The table lists mean nearest-neighbour distance, transverse speed of sound and Young's modulus for 10 crystals of space group Pm, calculated with SevenNet-0 in SevenNet. The mean atomic mass is not a calculated result. It follows directly from the chemical formula.

```
crystal	mean atomic mass (u)	mean nearest-neighbour distance (Å)	transverse speed of sound (km/s)	Young's modulus (GPa)
CuAgPdSn	99.1	2.7571	1.33	49.3
Cd4Te2SeS	102.0	2.6781	1.38	27.6
PdPt2RuGe4	111.0	2.5190	1.53	73.2
Zn2CdSnO4	53.2	2.0581	1.84	57.4
Si3Ge8Sn6C3	70.7	2.3036	1.88	50.5
La2LuYO6	63.8	2.2575	2.27	93.1
Ni3RuSi4	48.7	2.3361	2.65	123.8
Mg3Zn2CdS6	42.4	2.4162	2.71	60.8
Al2Ga2SbP3	51.0	2.4034	2.80	77.6
Si7SnC8	25.7	1.9090	5.43	283.9
```

On the whole, Young's modulus follows transverse speed of sound. Entries with a higher transverse speed of sound mostly show a higher Young's modulus. The tendency does not hold for Si3Ge8Sn6C3 compared with PdPt2RuGe4. Although the transverse speed of sound of Si3Ge8Sn6C3 is higher (1.88 km/s against 1.53 km/s), its Young's modulus, 50.5 GPa, is lower than the 73.2 GPa of PdPt2RuGe4. The highest Young's modulus in the table belongs to Si7SnC8 (283.9 GPa), the lowest to Cd4Te2SeS (27.6 GPa).